Computed work function and mean nearest-neighbour distance across films with (110) faces

This table gathers calculated values of work function and mean nearest-neighbour distance for 10 films with (110) faces. The calculations used PBEsol and were run in VASP.

| crystal | crystal structure | film | work function (eV) | mean nearest-neighbour distance (Å) |
|---|---|---|---|---|
| CoPtSiGe(110) | P4mm | 9.3 Å | 5.015 | 2.3535 |
| CoNi2Si6(110) | Immm | 9.3 Å | 4.981 | 2.2856 |
| AlNi(110) | CsCl type | 12.1 Å | 4.846 | 2.4478 |
| FePd(110) | P4/mmm | 3.8 Å | 4.752 | 2.5018 |
| HfCo2Sn(110) | – | 9 Å, Sn at the surface | 4.572 | 2.5853 |
| Zn3Ni2Cu(110) | P4/mmm | 3.8 Å | 4.424 | 2.4297 |
| LiAl2Rh(110) | Heusler | 12.7 Å | 4.313 | 2.5410 |
| In3Ag2(110) | – | 13 Å, Ag at the surface | 4.261 | 2.8759 |
| Al(110) | – | 10 Å, Al at the surface | 4.010 | 2.7829 |
| CsBa2(110) | – | 8 Å, Ba at the surface | 2.457 | 4.5354 |

As a general tendency, the work function is smaller in crystals whose mean nearest-neighbour distance is larger. For FePd(110) and Zn3Ni2Cu(110) the pattern is reversed: FePd(110) leads in mean nearest-neighbour distance (2.5018 Å against 2.4297 Å), yet its work function is larger (4.752 eV against 4.424 eV). The mean nearest-neighbour distance ranges from 2.2856 Å for CoNi2Si6(110) to 4.5354 Å for CsBa2(110).